# Crystals that contain niobium: c-axis thermal expansion coefficient at 300 K, elastic constant C11 and heat capacity at 300 K

For 6 crystals that contain niobium, we worked out the c-axis thermal expansion coefficient at 300 K, elastic constant C11 and heat capacity at 300 K. The method was PET-OMAD-S, and the program was UPET 0.3.1. The table shows the values.

```
crystal  structure  c-axis thermal expansion coefficient at 300 K (×10⁻⁶/K)  C11 (GPa)  isobaric heat capacity at 300 K (J/(K·mol of atoms))
NbIr        P4/mmm                                                       15     395.61                                                    24
NbW2        I4/mmm                                                        5     373.60                                                    24
TaNbC2        R-3m                                                        5     474.09                                                    19
NbN      NiAs type                                                        0     504.76                                                    19
TiNbC2      P4/mmm                                                        7     464.51                                                    18
NbVN2        P-6m2                                                        6     554.05                                                    18
```

The highest elastic constant C11 belongs to NbVN2, with 554.05 GPa. The lowest elastic constant C11 belongs to NbW2, with 373.60 GPa. The heat capacity at 300 K and the elastic constant C11 tend to move in opposite directions. A crystal with a higher heat capacity at 300 K usually has a lower elastic constant C11. Compare NbN with TiNbC2. The heat capacity at 300 K is higher for NbN (19 J/(K·mol of atoms)) than for TiNbC2 (18 J/(K·mol of atoms)). But the elastic constant C11 of NbN (504.76 GPa) is higher than that of TiNbC2 (464.51 GPa).